# Computed density of states near the Fermi level and maximum atomic spin moment across point defects in crystals that contain sulfur

Here are 7 point defects in crystals that contain sulfur with their density of states near the Fermi level and maximum atomic spin moment, all calculated with LDA in SIESTA 5.4.2. Before these calculations, PBE+D3(BJ) serves to relax the crystal structures.

```
crystal    crystal structure                                                              defect  DOS within 0.4 eV of the Fermi level (states/eV per atom)  max. spin moment of an atom (μB)
VWSeS3                  P3m1                                          Cr-doped, cell of 24 atoms                                                      0.355                              0.04
ZrVS4                  P-6m2   P-doped, +1% biaxial strain in the (0001) plane, cell of 24 atoms                                                      0.553                              0.57
VW2MoS8                 Pmm2                                          Nb-doped, cell of 24 atoms                                                      0.316                              0.00
NbVS4                  P-6m2                                        Nb vacancy, cell of 23 atoms                                                      0.651                              0.01
VMoSe2S2                P3m1                                    H interstitial, cell of 25 atoms                                                      0.303                              0.00
TaMoSe2S2              P-6m2  Fe-doped, −3% biaxial strain in the (0001) plane, cell of 24 atoms                                                      0.605                              1.39
VWMo2S8                 Imm2                           S vacancy (site 2 of 4), cell of 23 atoms                                                      0.258                              0.00
```

I see a tendency for the density of states near the Fermi level to be higher in crystals whose maximum atomic spin moment is larger. P-doped ZrVS4 and the Nb vacancy in NbVS4 go against this: P-doped ZrVS4 has the larger maximum atomic spin moment (0.57 μB against 0.01 μB), yet its density of states near the Fermi level is lower, 0.553 states/eV per atom against 0.651 states/eV per atom. Averaged over the crystals that contain tungsten, 3 in all, the maximum atomic spin moment is 0.01 μB. For the rest it is 0.49 μB.